A survey of crystals that contain palladium by calculated longitudinal speed of sound and bulk modulus

The table below collects the calculated longitudinal speed of sound and bulk modulus of 10 crystals that contain palladium, obtained with MEAM in LAMMPS 22 Jul 2025.

| crystal | longitudinal speed of sound (km/s) | bulk modulus (GPa) |
|---|---|---|
| Co5Pd3 (C2/m) | 6.40 | 270 |
| Co3Pd (C2/m) | 6.78 | 268 |
| FePd (WC type) | 4.84 | 172 |
| Ni3Pd (Pmmn) | 5.44 | 187 |
| FePd (R-3m) | 4.86 | 169 |
| FePd3 (I4/mmm) | 4.64 | 175 |
| Co5Pd (P4/mmm) | 6.09 | 216 |
| FePd (NiAs type) | 4.91 | 173 |
| Ni3Pd (Cmmm) | 5.48 | 187 |
| Co3Pd2 (C2/m) | 6.61 | 279 |

At the top of the range in longitudinal speed of sound stands Co3Pd with 6.78 km/s, while FePd3, with 4.64 km/s, sits at the bottom. A higher longitudinal speed of sound is, for the most part, accompanied by a higher bulk modulus. For FePd (R-3m), the longitudinal speed of sound of 4.86 km/s exceeds the 4.64 km/s of FePd3, yet its bulk modulus is lower, 169 GPa against 175 GPa, contrary to the trend. On average, the longitudinal speed of sound is 6.47 km/s for the 4 crystals that contain cobalt, against 5.03 km/s for the rest.